## Computed mean nearest-neighbour distance, density and formation energy of crystals that contain bismuth

We computed mean nearest-neighbour distance, density and formation energy with r2SCAN+D3(BJ) in the unnamed plane-wave code for 17 crystals that contain bismuth, and the table gives the results. The mean atomic mass in the table is not a calculated result: it follows directly from the chemical formula.

| crystal | mean nearest-neighbour distance (Å) | density (g/cm³) | mean atomic mass (u) | formation energy (eV/atom) |
|---|---|---|---|---|
| MgCuBi (half-Heusler) | 2.732 | 7.85 | 99 | -0.1456 |
| In2Bi2Sb2Te9 (C2/m) | 2.981 | 6.82 | 136 | -0.2601 |
| Bi4Te3S3 (P2/m) | 2.848 | 7.13 | 131 | -0.3375 |
| Bi4Te2Se3S (Pm) | 2.895 | 7.43 | 136 | -0.3499 |
| Bi8Se9 (R-3m) | 2.914 | 7.82 | 140 | -0.3840 |
| In2Bi2Te3S3 (Pm) | 2.746 | 6.47 | 113 | -0.4454 |
| Bi2IBr (C2/m) | 2.995 | 6.75 | 156 | -0.5895 |
| Y2Bi2PCl (P3m1) | 2.923 | 6.33 | 110 | -0.8686 |
| NaBiS2 (Cccm) | 2.819 | 5.33 | 74 | -0.9566 |
| Y2Bi2Te3S3 (Pm) | 2.800 | 5.92 | 107 | -1.1615 |
| MgBi2O6 (C2/m) | 2.012 | 7.38 | 60 | -1.2361 |
| BiBrO (P4/nmm) | 2.607 | 8.04 | 102 | -1.3681 |
| LiBiO2 (P-6m2) | 2.269 | 6.72 | 62 | -1.4455 |
| InBiO3 (R3c) | 2.149 | 8.65 | 74 | -1.5783 |
| SrBiAsO6 (P312) | 1.953 | 6.13 | 52 | -1.7257 |
| Mg2BiSb3O12 (Cmm2) | 1.993 | 6.55 | 45 | -1.8577 |
| AlBiO3 (R3c) | 1.954 | 8.60 | 57 | -2.3195 |

The largest mean nearest-neighbour distance in the table belongs to Bi2IBr (2.995 Å), the smallest to SrBiAsO6 (1.953 Å). If you compare crystals two at a time, the one with the higher mean atomic mass mostly also has the larger mean nearest-neighbour distance. The tendency does not hold for BiBrO compared with NaBiS2. Although the mean atomic mass of BiBrO is higher, at 102 u against 74 u, its mean nearest-neighbour distance of 2.607 Å is smaller than the 2.819 Å of NaBiS2.